Volume per atom and density of crystals that contain thallium

The table below lists the volume per atom and density of 7 crystals that contain thallium, as calculated with PBEsol in VASP. The mean atomic mass is obtained from the formula, not from the computational results.

\begin{tabular}{lrrrr}
\hline
crystal & structure & volume per atom (Å³) & density (g/cm³) & mean atomic mass (u) \\
\hline
Na2GaTlF6 & Fm-3m & 17.3 & 4.2 & 43.41 \\
Na2TlCl3 & P-3m1 & 25.0 & 3.9 & 59.45 \\
TlCu2S2 & I4/mmm & 18.3 & 7.2 & 79.12 \\
Sc3TlAs4 & P-43m & 29.4 & 4.5 & 79.87 \\
Tl2BiN3 & Imm2 & 18.4 & 9.9 & 109.96 \\
LaTlTe2 & P2\_1/m & 34.6 & 7.2 & 149.62 \\
TlBi2 & P6/mmm & 30.6 & 11.3 & 207.45 \\
\hline
\end{tabular}

At the upper end of the range of densities stands TlBi2 with 11.3 g/cm³, and at the lower end Na2TlCl3 with 3.9 g/cm³. A higher mean atomic mass is usually accompanied by a higher density in this table. Not every crystal fits. Na2TlCl3 has a higher mean atomic mass than Na2GaTlF6 (59.45 u against 43.41 u), but a lower density (3.9 g/cm³ against 4.2 g/cm³). In spite of heavier atoms, Na2TlCl3 falls below Na2GaTlF6 in density, since the volume per atom of Na2TlCl3, 25.0 Å³, is greater than that of Na2GaTlF6, 17.3 Å³.